**Table of band gaps for crystals that contain molybdenum**

The table lists the band gaps of 11 crystals that contain molybdenum, calculated with LDA in Quantum ESPRESSO. All calculations use crystal structures relaxed previously with r2SCAN+rVV10. The mean atomic mass is taken from the formula rather than from the calculations.

```
crystal     structure  mean atomic mass (u)  band gap (eV)
W2MoO6           P3m1                 62.18           0.31
MoSe2       CdI2 type                 84.63           0.00
MoSe2        P6_3/mmc                 84.63           0.83
Nb2WMoSe8        Imm2                 91.45           0.00
MoTeSe         P6_3mc                100.84           0.64
Ta2WMoSe8        Imm2                106.12           0.00
MoTe2             R3m                117.05           0.77
MoTe2       CdI2 type                117.05           0.00
PtMoTe2Se2         Pm                117.36           0.00
WMo3Te8          Imm2                124.37           0.72
W2MoTe6          P3m1                136.58           0.85
```

Within this table, the band gap does not follow the mean atomic mass in any clear way. The mean atomic mass hardly differs between MoTe2 (R3m) (117.05 u) and PtMoTe2Se2 (117.36 u), while the band gap does: 0.77 eV against 0.00 eV.